**Calculated mean nearest-neighbour distance and maximum zone-centre phonon frequency without LO shift for crystals that contain oxygen**

Here are mean nearest-neighbour distance and maximum zone-centre phonon frequency without LO shift for 12 crystals that contain oxygen. None of these are measured. They were calculated with PBE in VASP.

| crystal | mean nearest-neighbour distance (Å) | max. phonon at Γ, no LO shift (cm⁻¹) |
|---|---|---|
| Li4H3IO3 (P2_1/m) | 1.495 | 3652.5 |
| ScTaAl2O7 (Cmmm) | 1.936 | 910.6 |
| Mg2ZrSnO6 (P4/mmm) | 2.192 | 855.5 |
| LiNbTeO6 (R3) | 1.935 | 845.2 |
| Y2HfTiO7 (Cm) | 1.955 | 831.2 |
| ScAlCu2O4 (P-3m1) | 1.905 | 732.3 |
| NbInPb2O6 (Amm2) | 2.049 | 724.3 |
| YGaO3 (R-3c) | 2.039 | 671.4 |
| Cs4SnO4 (C2/c) | 2.424 | 584.9 |
| ZnSnO3 (R-3) | 2.058 | 584.2 |
| HgPdO2 (Pmna) | 2.099 | 553.3 |
| ZnGeO2 (R-3m) | 2.241 | 431.2 |

The mean nearest-neighbour distance ranges from 1.495 Å for Li4H3IO3 to 2.424 Å for Cs4SnO4. There is a tendency here. A larger mean nearest-neighbour distance mostly means a lower maximum zone-centre phonon frequency without LO shift. Mg2ZrSnO6 and YGaO3 are one exception. The mean nearest-neighbour distance of Mg2ZrSnO6 is larger (2.192 Å against 2.039 Å). But its maximum zone-centre phonon frequency without LO shift is higher (855.5 cm⁻¹ against 671.4 cm⁻¹). These results say nothing about whether each crystal can be made. Some of them exist only on paper.